### Table of elastic constant C44 and mean nearest-neighbour distance: crystals with the Heusler structure

UPET calculations with PET-OMat-S gave the elastic constant C44 and mean nearest-neighbour distance of the 17 crystals with the Heusler structure set out in the table.

<table>
<tr><th>crystal</th><th>C44 (GPa)</th><th>mean nearest-neighbour distance (Å)</th></tr>
<tr><td>VPd2Pb</td><td>44.79</td><td>2.837</td></tr>
<tr><td>Li2AgSn</td><td>39.40</td><td>2.825</td></tr>
<tr><td>AlRu2Mo</td><td>99.29</td><td>2.645</td></tr>
<tr><td>NiAg2Sn</td><td>44.67</td><td>2.824</td></tr>
<tr><td>Ta2OsW</td><td>114.77</td><td>2.782</td></tr>
<tr><td>Li2MnSn</td><td>53.50</td><td>2.791</td></tr>
<tr><td>Li2InPb</td><td>22.57</td><td>3.011</td></tr>
<tr><td>Ta2GaMo</td><td>75.06</td><td>2.796</td></tr>
<tr><td>Mn2MoSi</td><td>99.14</td><td>2.503</td></tr>
<tr><td>Ca2HgSb</td><td>16.38</td><td>3.322</td></tr>
<tr><td>Al2NiPt</td><td>89.15</td><td>2.596</td></tr>
<tr><td>CoCuAg2</td><td>71.54</td><td>2.675</td></tr>
<tr><td>AlNi2Ru</td><td>97.48</td><td>2.524</td></tr>
<tr><td>MnFe2Si</td><td>167.27</td><td>2.416</td></tr>
<tr><td>AlOs2W</td><td>114.08</td><td>2.671</td></tr>
<tr><td>AlGaNi2</td><td>103.24</td><td>2.508</td></tr>
<tr><td>GaFeCo2</td><td>131.40</td><td>2.477</td></tr>
</table>

By and large, the elastic constant C44 falls as the mean nearest-neighbour distance rises. Crystals whose mean nearest-neighbour distance is larger tend to have an elastic constant C44 that is lower. Compare Ta2OsW and AlNi2Ru. Although Ta2OsW has the larger mean nearest-neighbour distance (2.782 Å, with 2.524 Å for AlNi2Ru), its elastic constant C44 is higher, at 114.77 GPa against 97.48 GPa.

The same happens with AlOs2W and Mn2MoSi. With 2.671 Å for AlOs2W against 2.503 Å for Mn2MoSi, AlOs2W has the larger mean nearest-neighbour distance, and still its elastic constant C44 (114.08 GPa) is higher than that of Mn2MoSi (99.14 GPa). With a mean nearest-neighbour distance of 2.782 Å, Ta2OsW is very near Li2MnSn at 2.791 Å. The elastic constant C44 is another matter: 114.77 GPa against 53.50 GPa. Of the crystals listed, Ca2HgSb has the largest mean nearest-neighbour distance, at 3.322 Å, whilst MnFe2Si has the smallest, at 2.416 Å.